### Calculated density of states near the Fermi level and substitution energy of copper-doped crystals

Listed below are the density of states near the Fermi level and substitution energy of 8 copper-doped crystals, as obtained from calculations at the PBE level with CP2K 2026.2.

```
crystal,crystal structure,defect,DOS within 0.4 eV of the Fermi level (states/eV per atom),substitution energy (eV)
CoNi2RuSi8,Cmmm,"Cu-doped, cell of 24 atoms",0.2,1.365
CoSi2,fluorite,"Cu-doped, cell of 24 atoms",0.3,1.313
AlNi,P4/mmm,"Cu-doped, −1% biaxial strain in the (001) plane, cell of 32 atoms",0.4,0.782
NiSbS,P2_13,"Cu-doped, cell of 24 atoms",0.4,0.607
NbAl3Pt2,Pmc2_1,"Cu-doped, cell of 24 atoms",0.5,1.268
Ni2B,I4/mcm,"Cu-doped, cell of 24 atoms",0.6,0.634
LiZnFe2As2,P4mm,"Cu-doped, cell of 24 atoms",0.6,1.127
Pt,fcc,"Cu-doped, cell of 27 atoms",1.5,-0.413
```

The highest density of states near the Fermi level in the table belongs to Cu-doped Pt, with 1.5 states/eV per atom. At the other end of the range lies Cu-doped CoNi2RuSi8, with 0.2 states/eV per atom. On the whole, a higher substitution energy is accompanied by a lower density of states near the Fermi level. One departure from the trend concerns Cu-doped LiZnFe2As2 and Cu-doped NiSbS. With 1.127 eV against 0.607 eV, Cu-doped LiZnFe2As2 has the higher substitution energy, but its density of states near the Fermi level (0.6 states/eV per atom) is higher than that of Cu-doped NiSbS (0.4 states/eV per atom).

The defects are neutral, and their energies refer to atoms exchanged with the pure elements.